**Distance to the site's neighbours, substitution energy and maximum gap near the Fermi level of point defects in crystals that contain zirconium**

This table holds distance to the site's neighbours, substitution energy and maximum gap near the Fermi level for 7 point defects in crystals that contain zirconium, all calculated in VASP 6.6.1 at the PBEsol level.

```
crystal    crystal structure                      defect  mean distance to neighbours (Å)  substitution energy (eV)  max. gap near the Fermi level (eV)
ZrO2                  P2_1/c  Nb-doped, cell of 24 atoms                            2.111                      3.19                                3.06
ZrTi3O8                   Cm   N-doped, cell of 36 atoms                            2.006                      4.96                                1.31
Ba2Zr7O16                R-3  Ta-doped, cell of 25 atoms                            2.016                      2.44                                3.64
NaLaZr2O6               Imm2   N-doped, cell of 30 atoms                            2.136                      5.41                                2.36
ZrHf3O8                 Pmm2  Sc-doped, cell of 24 atoms                            2.092                      2.99                                4.33
BaZrO3      cubic perovskite  Rb-doped, cell of 40 atoms                            3.033                      4.25                                3.21
Zr3HfO8                I-42m   Y-doped, cell of 24 atoms                            2.249                      2.21                                4.10
```

Substitution energy ranges from 2.21 eV for Y-doped Zr3HfO8 to 5.41 eV for N-doped NaLaZr2O6. Crystals with a larger maximum gap near the Fermi level mostly have a lower substitution energy. N-doped NaLaZr2O6 and N-doped ZrTi3O8 break the pattern. Maximum gap near the Fermi level: 2.36 eV for N-doped NaLaZr2O6, 1.31 eV for N-doped ZrTi3O8. Substitution energy: 5.41 eV for N-doped NaLaZr2O6, 4.96 eV for N-doped ZrTi3O8, so the substitution energy of N-doped NaLaZr2O6 is higher. Neutral defects only. Each energy assumes atoms are exchanged with the pure elements.